This table covers 9 point defects in crystals that contain phosphorus. For each, it gives the defect formation energy and maximum shift of a host atom. We calculated them with PBE in VASP.

\begin{tabular}{lrrrr}
\hline
crystal & crystal structure & defect & defect formation energy (eV) & max. shift of a host atom (Å) \\
\hline
Al2InP3 & Pmm2 & P vacancy (site 3 of 4), cell of 23 atoms & 3.5 & 0.806 \\
GaBP2 & R3m & Ga vacancy, +1\% biaxial strain in the (0001) plane, cell of 27 atoms & 2.5 & 0.402 \\
In2AsP & R3m & P vacancy (site 2 of 2), cell of 31 atoms & 2.2 & 0.368 \\
Ga2SbP & P-4m2 & P-on-Ga antisite, cell of 32 atoms & 1.7 & 0.207 \\
AlGaPN & R3m & P-on-Al antisite, cell of 28 atoms & 1.7 & 0.202 \\
Al3PN2 & P3m1 & H interstitial, cell of 25 atoms & 0.4 & 0.174 \\
InPt5P & P4/mmm & In-on-P antisite, cell of 28 atoms & 1.9 & 0.148 \\
Ga6AsP5 & Pmm2 & As-on-P antisite (site 3 of 3), cell of 24 atoms & 0.2 & 0.071 \\
Ir2P & antifluorite & Ir vacancy, cell of 23 atoms & 0.7 & 0.056 \\
\hline
\end{tabular}

The maximum shift of a host atom tends to follow the defect formation energy. When the defect formation energy is higher, the maximum shift of a host atom is mostly larger. The In-on-P antisite in InPt5P and the P-on-Ga antisite in Ga2SbP break the pattern. The defect formation energy is 1.9 eV for the In-on-P antisite in InPt5P and 1.7 eV for the P-on-Ga antisite in Ga2SbP. The maximum shift of a host atom is 0.148 Å for the In-on-P antisite in InPt5P and 0.207 Å for the P-on-Ga antisite in Ga2SbP, so that of the In-on-P antisite in InPt5P is smaller.

Only neutral defects are considered. The energies are for atoms exchanged with the pure elements.